# A table of minimum optical phonon frequency, elastic constant C13 and elastic constant C12 for crystals of space group I-4m2

Each row of the table below is one of 9 crystals of space group I-4m2. The columns give the minimum optical phonon frequency, elastic constant C13 and elastic constant C12, which we calculated with PET-OMAD-S in UPET.

```json
[
  {"crystal": "GaIn2Sb3", "min. optical phonon at Γ (cm⁻¹)": 44.30, "C13 (GPa)": 35, "C12 (GPa)": 20.98},
  {"crystal": "GaIn2As3", "min. optical phonon at Γ (cm⁻¹)": 50.33, "C13 (GPa)": 44, "C12 (GPa)": 25.29},
  {"crystal": "GaIn2P3", "min. optical phonon at Γ (cm⁻¹)": 63.00, "C13 (GPa)": 54, "C12 (GPa)": 30.17},
  {"crystal": "Al2In3P5", "min. optical phonon at Γ (cm⁻¹)": 54.85, "C13 (GPa)": 57, "C12 (GPa)": 34.06},
  {"crystal": "Ga3As2N", "min. optical phonon at Γ (cm⁻¹)": 65.96, "C13 (GPa)": 67, "C12 (GPa)": 41.80},
  {"crystal": "InB2P3", "min. optical phonon at Γ (cm⁻¹)": 97.74, "C13 (GPa)": 86, "C12 (GPa)": 57.40},
  {"crystal": "Y2AlGa2N5", "min. optical phonon at Γ (cm⁻¹)": 48.73, "C13 (GPa)": 120, "C12 (GPa)": 69.41},
  {"crystal": "HfTaNb2C4", "min. optical phonon at Γ (cm⁻¹)": 135.08, "C13 (GPa)": 117, "C12 (GPa)": 122.05},
  {"crystal": "VMoC", "min. optical phonon at Γ (cm⁻¹)": 142.56, "C13 (GPa)": 161, "C12 (GPa)": 142.82}
]
```

Of all the crystals, VMoC had the highest elastic constant C12 (142.82 GPa), while GaIn2Sb3 had the lowest (20.98 GPa). Next we compared the elastic constant C13 with the elastic constant C12. Crystals with a higher elastic constant C13 mostly had a higher elastic constant C12 as well, though not in every case. The trend did not hold for every pair. Y2AlGa2N5 had the higher elastic constant C13 (120 GPa against 117 GPa), yet its elastic constant C12 (69.41 GPa) was lower than that of HfTaNb2C4 (122.05 GPa). We then looked at a series in which one element moved down its group while the rest stayed the same: GaIn2P3 30.17 GPa, GaIn2As3 25.29 GPa, GaIn2Sb3 20.98 GPa. Here the elastic constant C12 fell each time. We split the table into two groups. The 5 crystals that contain indium had a mean elastic constant C12 of 33.58 GPa, and the rest had a mean of 94.02 GPa.